Calculated shear modulus and bulk modulus of crystals of four elements

Calculations with r2SCAN+D3(BJ) in VASP were carried out for 9 crystals of four elements. The table gives the resulting shear modulus and bulk modulus. The mean atomic mass listed in the table is not a result of the calculations but follows directly from the chemical formula.

\begin{tabular}{lrrrr}
\hline
crystal & structure & shear modulus (GPa) & mean atomic mass (u) & bulk modulus (GPa) \\
\hline
SiGeBi2Te6 & P31m & 13 & 128.4 & 22.85 \\
Cd2AsPSe6 & R3 & 16 & 80.5 & 27.84 \\
RbKGeF6 & P3m1 & 18 & 34.6 & 36.05 \\
AgCSN & P2\_1/m & 5 & 41.5 & 36.55 \\
AlGaIn2Sb4 & P3m1 & 26 & 101.7 & 49.58 \\
In3SbAsP & Imm2 & 28 & 95.4 & 57.71 \\
AlGaIn2As4 & Pmm2 & 37 & 78.3 & 68.17 \\
Al4Ga2Sb3P3 & Pm & 41 & 58.8 & 70.29 \\
BaCaSn2O6 & Fm-3m & 103 & 51.1 & 173.11 \\
\hline
\end{tabular}

There is a general tendency for the bulk modulus to be higher in crystals with a higher shear modulus. The tendency does not hold for Cd2AsPSe6 and AgCSN: with 16 GPa the shear modulus of Cd2AsPSe6 is higher than the 5 GPa of AgCSN, while the bulk modulus of Cd2AsPSe6, 27.84 GPa, is lower than that of AgCSN, 36.55 GPa. The shear modulus ranges from 5 GPa for AgCSN to 103 GPa for BaCaSn2O6.